## Formation energy, mean nearest-neighbour distance and density of crystals that contain niobium: calculated values

This exercise uses calculated data for 8 crystals that contain niobium. The table gives formation energy, mean nearest-neighbour distance and density, obtained with r2SCAN in VASP. The mean atomic mass is not a calculated result. It follows directly from the chemical formula.

```
crystal	structure	formation energy (eV/atom)	mean nearest-neighbour distance (Å)	mean atomic mass (u)	density (g/cm³)
Ta3NbAs2P2	Cm	-0.8429	2.555	105.9	10.6
Ta4NbMoC6	Cm	-0.5915	2.197	82.1	12.3
NbW2Si5Sn	Cm	-0.1667	2.629	80.0	9.0
Hf2NbNiSi4	Pm	-0.5292	2.448	77.6	8.2
KNbSe3	R3m	-0.9693	2.631	73.8	4.4
Nb2Mo2SeS5	Pm	-1.0111	2.434	61.7	5.8
ZrNbN2	Fd-3m	-1.5863	2.244	53.0	7.8
LaY5Nb2O14	C2/m	-3.6977	2.093	45.1	5.6
```

There is a general trend between the formation energy and the mean atomic mass. It is not strict, but a higher formation energy mostly means a higher mean atomic mass. An example against the trend is NbW2Si5Sn compared with Ta3NbAs2P2. With -0.1667 eV/atom against -0.8429 eV/atom, NbW2Si5Sn has the higher formation energy. Its mean atomic mass, however, is lower: 80.0 u against 105.9 u. For NbW2Si5Sn the formation energy is -0.1667 eV/atom, the highest value in the table. For LaY5Nb2O14 it is -3.6977 eV/atom, the lowest value.